### Calculated density and volume per atom of crystals of two elements

The table lists the density and volume per atom of 9 crystals of two elements, all calculated with PBE+D3 in VASP 6.6.1.

\begin{tabular}{lrr}
\hline
crystal & density (g/cm³) & volume per atom (Å³) \\
\hline
FeO (rock salt) & 6.06 & 9.85 \\
Mg3Sb2 (P-3m1) & 4.07 & 25.81 \\
BeTe (zinc blende) & 5.09 & 22.28 \\
ScF3 (ReO3 type) & 2.53 & 16.70 \\
PbSe (rock salt) & 8.08 & 29.40 \\
GaAs (zinc blende) & 5.17 & 23.25 \\
Li2Se (antifluorite) & 3.03 & 16.94 \\
GaAs (Amm2) & 3.79 & 31.68 \\
FeI2 (CdI2 type) & 5.51 & 31.13 \\
\hline
\end{tabular}

- The density gives no clear indication of the volume per atom here.
- Dividing the mean atomic mass (in u) by the volume per atom (in Å³) and multiplying by 1.6605 gives the density in g/cm³.
- Among these crystals, PbSe has the highest density, at 8.08 g/cm³, while ScF3 has the lowest, at 2.53 g/cm³.